Below, the surface energy and mean nearest-neighbour distance are listed for 11 films with (0001) faces. These values were obtained from calculations with MEAM in LAMMPS.

```
crystal	crystal structure	film	surface energy (J/m²)	mean nearest-neighbour distance (Å)
Pb(0001)	hcp	8.9 Å	0.356	3.434
Li(0001)	hcp	20.0 Å	0.369	3.064
LiMg2(0001)	P6_3/mmc	22.7 Å	0.716	3.010
Ti(0001)	hcp	13.7 Å	2.144	2.900
Ag(0001)	P6_3/mmc	7.2 Å	0.826	2.842
Pd(0001)	P6_3/mmc	11.3 Å	1.395	2.740
Rh(0001)	hcp	8.8 Å	2.529	2.682
TiNi3(0001)	P6_3/mmc	18.5 Å	2.101	2.510
Ni(0001)	hcp	6.1 Å	1.599	2.486
MnFe2(0001)	CdI2 type	4.9 Å	2.033	2.399
Fe2Ni(0001)	CdI2 type	4.8 Å	2.280	2.393
```

The surface energy is highest for Rh(0001) (2.529 J/m²) and lowest for Pb(0001) (0.356 J/m²). Where the mean nearest-neighbour distance is larger, the surface energy is mostly lower. Against this tendency, Ti(0001) has a larger mean nearest-neighbour distance than Ni(0001) (2.900 Å against 2.486 Å) and still a higher surface energy (2.144 J/m² against 1.599 J/m²). Averaged over the 3 crystals that contain nickel, the surface energy comes to 1.993 J/m². The other crystals give a mean of 1.296 J/m².